**Lattice parameter c, density and Fermi velocity of crystals of the WC type, calculated values**

Calculations with LAK in VASP 6.6.1 supply the lattice parameter c, density and Fermi velocity of the 7 crystals of the WC type shown below.

| crystal | c (Å) | density (g/cm³) | mean Fermi velocity (×10⁵ m/s) |
|---|---|---|---|
| HfAl | 4.7903 | 8.5 | 4.15 |
| IrRu | 4.3638 | 17.0 | 5.46 |
| TiSe | 3.4136 | 6.0 | 2.34 |
| VSe | 3.2732 | 6.8 | 2.96 |
| WP | 3.2020 | 12.2 | 6.98 |
| AlP | 2.9987 | 2.9 | 13.24 |
| WN | 2.9168 | 15.9 | 7.17 |

The density and the Fermi velocity do not appear to be related in any systematic way here. At the upper end of the range in density stands IrRu, with 17.0 g/cm³. At the lower end stands AlP, with 2.9 g/cm³.